Quantum ESPRESSO calculations with PBE gave the band gap and mean nearest-neighbour distance of the 16 crystals that contain caesium tabulated below. Calculations of this kind do not show whether all of these crystals can be made. Some exist only on paper.

| crystal | band gap (eV) | mean nearest-neighbour distance (Å) |
|---|---|---|
| CsKBrNO8 (I-4m2) | 0.00 | 1.77 |
| Cs2NiF6 (Fm-3m) | 1.76 | 2.13 |
| Cs2CuAgO2 (C2/m) | 1.30 | 2.27 |
| Cs2NaInF6 (Fm-3m) | 5.31 | 2.37 |
| Cs2Sc2SO3 (R-3m) | 2.98 | 2.46 |
| CsInPb2F6 (R3) | 3.62 | 2.49 |
| CsMn2P2 (I4/mmm) | 0.00 | 2.55 |
| Cs2HfCl6 (Fm-3m) | 4.25 | 2.77 |
| Cs2ZrCl6 (Fm-3m) | 3.70 | 2.78 |
| Cs2Zn2Br3Cl3 (P-6m2) | 3.51 | 2.81 |
| CsTiBr3 (P6_3/mmc) | 0.00 | 2.92 |
| CsCaYTe3 (Cmcm) | 1.46 | 3.16 |
| Cs3TeF (Pm-3m) | 2.10 | 3.20 |
| Cs2SnI6 (Fm-3m) | 0.25 | 3.21 |
| Cs2TeI6 (Fm-3m) | 1.39 | 3.26 |
| Cs2Te (P6_3/mmc) | 1.65 | 3.89 |

The band gap averages 3.82 eV among the 3 crystals that contain chlorine and 1.68 eV among the others. The mean nearest-neighbour distance and the band gap show no clear relation in this table.